The band gap and volume per atom of 12 crystals that contain chlorine are given in the table. All of them were obtained from calculations with r2SCAN+D4 in the unnamed plane-wave code.

```json
[
  {"crystal": "LaClO (P4/nmm)", "band gap (eV)": 4.54, "volume per atom (Å³)": 19.45},
  {"crystal": "Cd2PCl (R3m)", "band gap (eV)": 0.00, "volume per atom (Å³)": 27.52},
  {"crystal": "KClO3 (P2_1/m)", "band gap (eV)": 5.92, "volume per atom (Å³)": 16.64},
  {"crystal": "CdCl2 (R-3m)", "band gap (eV)": 4.17, "volume per atom (Å³)": 25.09},
  {"crystal": "CdBrCl (Cm)", "band gap (eV)": 3.60, "volume per atom (Å³)": 27.39},
  {"crystal": "CaCl2 (Pnnm)", "band gap (eV)": 6.06, "volume per atom (Å³)": 27.62},
  {"crystal": "InCuCl4 (P2/m)", "band gap (eV)": 0.87, "volume per atom (Å³)": 22.99},
  {"crystal": "RbClO3 (R3m)", "band gap (eV)": 5.64, "volume per atom (Å³)": 16.95},
  {"crystal": "KCl (rock salt)", "band gap (eV)": 5.87, "volume per atom (Å³)": 30.80},
  {"crystal": "RbLiBrCl (R3m)", "band gap (eV)": 4.99, "volume per atom (Å³)": 27.27},
  {"crystal": "CsClO3 (R3m)", "band gap (eV)": 5.77, "volume per atom (Å³)": 19.21},
  {"crystal": "CuHClF (R3m)", "band gap (eV)": 1.46, "volume per atom (Å³)": 16.90}
]
```

In this table the band gap and the volume per atom show no clear relation to each other. A similar band gap does not guarantee a similar volume per atom. KClO3 and KCl sit at 5.92 eV and 5.87 eV, yet their volume per atom values are 16.64 Å³ and 30.80 Å³.